## Reading a table of films with (110) faces: electron affinity, minimum direct gap and ionisation energy

Consider the following 6 films with (110) faces. Their electron affinity, minimum direct gap and ionisation energy were calculated using GPAW at the revPBE level, and the results are given in the table. Before these calculations were made, each structure was relaxed using PBEsol.

```
crystal       crystal structure                    film  electron affinity (eV)  minimum direct gap (eV)  ionisation energy (eV)
CaYAsS(110)              P4/mmm                  11.4 Å                   3.522                      0.3                     3.9
Zn2SeO(110)                   –   8 Å, O at the surface                   4.636                      0.6                     5.3
PbSe(110)             rock salt                   4.3 Å                   2.899                      1.8                     4.5
Zn2TeSe(110)                  –  8 Å, Te at the surface                   3.129                      1.8                     4.9
ZrO2(110)              I4_1/amd                   5.7 Å                   2.816                      3.8                     6.6
NaCl(110)             rock salt                  15.8 Å                   1.603                      4.6                     6.2
```

The minimum direct gap and the electron affinity broadly move in opposite directions: the crystals with a larger minimum direct gap are, for the most part, those with a smaller electron affinity. Compare Zn2SeO(110) with CaYAsS(110). The minimum direct gap of Zn2SeO(110) is larger (0.6 eV against 0.3 eV), while its electron affinity is larger (4.636 eV against 3.522 eV). The 3 crystals that contain selenium have a mean minimum direct gap of 1.4 eV, while the others average 2.9 eV.